The table lists density and mean nearest-neighbour distance for 7 crystals of four elements. All values were calculated with PBE+D3(BJ) in VASP.

| crystal | structure | density (g/cm³) | mean nearest-neighbour distance (Å) |
|---|---|---|---|
| Al3GaC2O2 | Pm | 3.7 | 1.92 |
| Ga4In2Se3S3 | Cm | 4.8 | 2.42 |
| In2BrClO2 | Pmm2 | 5.0 | 2.31 |
| BiSbSe2Cl2 | P2_1/m | 5.7 | 2.78 |
| ZrTaTeS3 | Pm | 6.3 | 2.54 |
| In2BiSbTe6 | R3m | 7.0 | 3.00 |
| W3MoSe4S4 | Pmm2 | 8.1 | 2.47 |

The density ranges from 3.7 g/cm³ for Al3GaC2O2 to 8.1 g/cm³ for W3MoSe4S4. Sorting by mean nearest-neighbour distance brings out a trend. A larger mean nearest-neighbour distance generally means a higher density. BiSbSe2Cl2 and W3MoSe4S4 go against this. BiSbSe2Cl2 has the larger mean nearest-neighbour distance (2.78 Å against 2.47 Å), yet its density is lower: 5.7 g/cm³ against 8.1 g/cm³.